## Cohesive energies for a set of crystals that contain oxygen

AFQMC calculations performed in the unnamed code provide the cohesive energies of the 18 crystals that contain oxygen collected here. All values refer to crystal structures that had been relaxed with HSE06 in an earlier step. No calculation is needed for the mean atomic mass, which follows from the composition given by the formula.

```json
[
  {"crystal": "MgO", "structure": "wurtzite", "mean atomic mass (u)": 20.15, "cohesive energy (eV/atom)": 5.088},
  {"crystal": "LiAgB2O4", "structure": "I-4", "mean atomic mass (u)": 25.05, "cohesive energy (eV/atom)": 5.459},
  {"crystal": "MgGeO3", "structure": "R-3", "mean atomic mass (u)": 28.99, "cohesive energy (eV/atom)": 5.179},
  {"crystal": "MgZnO2", "structure": "P3m1", "mean atomic mass (u)": 30.42, "cohesive energy (eV/atom)": 4.453},
  {"crystal": "AlCuO2", "structure": "R-3m", "mean atomic mass (u)": 30.63, "cohesive energy (eV/atom)": 5.532},
  {"crystal": "AsNO", "structure": "I2_12_12_1", "mean atomic mass (u)": 34.98, "cohesive energy (eV/atom)": 3.775},
  {"crystal": "SrMgO2", "structure": "P4/mmm", "mean atomic mass (u)": 35.98, "cohesive energy (eV/atom)": 4.823},
  {"crystal": "SrO2", "structure": "I4/mmm", "mean atomic mass (u)": 39.87, "cohesive energy (eV/atom)": 4.480},
  {"crystal": "SrCaO2", "structure": "P4/mmm", "mean atomic mass (u)": 39.92, "cohesive energy (eV/atom)": 5.313},
  {"crystal": "ZnO", "structure": "wurtzite", "mean atomic mass (u)": 40.69, "cohesive energy (eV/atom)": 3.815},
  {"crystal": "GaCuO2", "structure": "R-3m", "mean atomic mass (u)": 41.32, "cohesive energy (eV/atom)": 4.597},
  {"crystal": "AlAgO2", "structure": "R-3m", "mean atomic mass (u)": 41.71, "cohesive energy (eV/atom)": 5.186},
  {"crystal": "BaSrO4", "structure": "Cmmm", "mean atomic mass (u)": 48.16, "cohesive energy (eV/atom)": 4.502},
  {"crystal": "SbNO", "structure": "I2_12_12_1", "mean atomic mass (u)": 50.59, "cohesive energy (eV/atom)": 3.444},
  {"crystal": "SrO", "structure": "NiAs type", "mean atomic mass (u)": 51.81, "cohesive energy (eV/atom)": 5.115},
  {"crystal": "BaO2", "structure": "I4/mmm", "mean atomic mass (u)": 56.44, "cohesive energy (eV/atom)": 4.564},
  {"crystal": "BaSrO2", "structure": "P4/mmm", "mean atomic mass (u)": 64.24, "cohesive energy (eV/atom)": 5.102},
  {"crystal": "BaO", "structure": "NiAs type", "mean atomic mass (u)": 76.66, "cohesive energy (eV/atom)": 5.078}
]
```

The cohesive energy ranges from 3.444 eV/atom for SbNO to 5.532 eV/atom for AlCuO2. A comparison of the cohesive energy and mean atomic mass columns reveals no consistent trend. MgGeO3 and BaSrO2 have nearly the same cohesive energy (5.179 eV/atom and 5.102 eV/atom) but clearly different mean atomic masses (28.99 u and 64.24 u).